**Basal-plane product of resistivity and mean free path and elastic constant C33 for a set of crystals that contain tantalum**

Here you find 14 crystals that contain tantalum. For each of them, the basal-plane product of resistivity and mean free path and elastic constant C33 were calculated with PBEsol in the unnamed plane-wave code, and the table shows the results.

| crystal | basal-plane product of resistivity and mean free path (×10⁻¹⁶ Ω m²) | C33 (GPa) |
|---|---|---|
| Ta3Mo2 (R-3m) | 7.841 | 317.6 |
| TaCuRhRu (P4mm) | 12.969 | 420.4 |
| TiTaAlMo (P4mm) | 22.336 | 235.1 |
| TiTaC2 (P4/mmm) | 9.274 | 705.8 |
| TaNb2CN2 (P3m1) | 10.954 | 825.8 |
| Ta2WN3 (P-6) | 11.587 | 626.9 |
| Ta2NbMo3 (P4/mmm) | 6.612 | 417.6 |
| TaAlCo2 (P4/mmm) | 8.416 | 328.7 |
| TaAlCoRu (P4mm) | 10.067 | 393.9 |
| TaNbMoC3 (I4mm) | 6.706 | 738.1 |
| TaSi2C3 (P3m1) | 22.972 | 435.6 |
| TaMo2CN2 (P3m1) | 11.997 | 780.3 |
| TaVWC2 (R3m) | 8.903 | 492.9 |
| TaVC2 (R-3m) | 8.460 | 591.7 |

With 22.972 ×10⁻¹⁶ Ω m², the basal-plane product of resistivity and mean free path of TaSi2C3 is the largest in this table. The basal-plane product of resistivity and mean free path of Ta2NbMo3, 6.612 ×10⁻¹⁶ Ω m², is the smallest. The elastic constant C33 and the basal-plane product of resistivity and mean free path vary here without any evident relation to each other.